### Calculated minimum direct gap, surface energy and ionisation energy of films with (001) faces

The table collects r2SCAN results from the unnamed code for the minimum direct gap, surface energy and ionisation energy of 13 films with (001) faces.

```
crystal        crystal structure    film  minimum direct gap (eV)  surface energy (J/m²)  ionisation energy (eV)
AgCl(001)              rock salt  16.6 Å                    2.737                  0.229                   5.721
PbS(001)               rock salt  15.0 Å                    1.081                  0.250                   4.427
LiAgF4(001)               P2_1/c   4.0 Å                    2.030                  0.279                   8.631
Pb2TeSe(001)                C2/m  21.8 Å                    0.777                  0.333                   4.223
SrMoO4(001)               I4_1/a  12.2 Å                    4.087                  0.523                   7.407
LaAs(001)              rock salt   6.1 Å                    0.382                  0.618                   3.756
LaYO3(001)                  C2/m  17.2 Å                    4.074                  0.842                   5.228
LaBiO4(001)                 C2/c   6.2 Å                    1.346                  1.045                   5.683
Zr3HfO8(001)                Immm  10.4 Å                    3.251                  1.251                   7.113
TiO2(001)               I4_1/amd   4.9 Å                    2.515                  1.291                   6.411
TaGaO4(001)                 P2/c  12.4 Å                    3.502                  1.605                   7.179
Mg3Zn2O5(001)               Immm  15.1 Å                    1.881                  1.849                   5.936
LiNbO3(001)                 C2/c  14.7 Å                    3.187                  2.315                   6.464
```

Of all crystals listed, LiAgF4(001) shows the highest ionisation energy, at 8.631 eV, while LaAs(001) shows the lowest, at 3.756 eV. The data show a broad trend in which the minimum direct gap is larger where the ionisation energy is higher. The tendency does not hold for LiAgF4(001) and LaYO3(001). With an ionisation energy of 8.631 eV, LiAgF4(001) exceeds LaYO3(001) (5.228 eV) in this respect, but its minimum direct gap of 2.030 eV is smaller than that of LaYO3(001), which is 4.074 eV.